# Calculated density and mean nearest-neighbour distance for crystals of space group Cmmm

We calculated density and mean nearest-neighbour distance for 18 crystals of space group Cmmm with PBE, running VASP 6.6.1. The values follow.

```
crystal    density (g/cm³)  mean nearest-neighbour distance (Å)
Ba2Br2O              4.668                                 2.96
Sc2AlGa              4.034                                 2.95
K4NaAgCl6            2.368                                 2.90
MgAu3               14.407                                 2.90
TiTa                10.753                                 2.84
SrPd4Pt             10.299                                 2.78
PtIr3               21.677                                 2.75
Hf4Ti4Si5            7.244                                 2.64
Fe2CoPt             11.858                                 2.62
Al6CoPt5            11.540                                 2.58
TiNb2Co9             8.913                                 2.54
YFe2ReSi2            8.186                                 2.50
Al4As3N              4.423                                 2.32
ScGaIn2N4            6.918                                 2.23
Ta3VC4              12.389                                 2.19
Ti3TaO8              5.650                                 1.99
Ir3WO8              10.982                                 1.98
Al2TeO6              5.074                                 1.89
```

The highest density is that of PtIr3, at 21.677 g/cm³, and the lowest is that of K4NaAgCl6, at 2.368 g/cm³. Knowing the density of a crystal here says little about its mean nearest-neighbour distance. For the 4 crystals that contain platinum, the density averages 13.843 g/cm³. The remaining crystals average 7.572 g/cm³.

Densities from PBE are usually slightly too low, because its volumes are slightly larger than measured.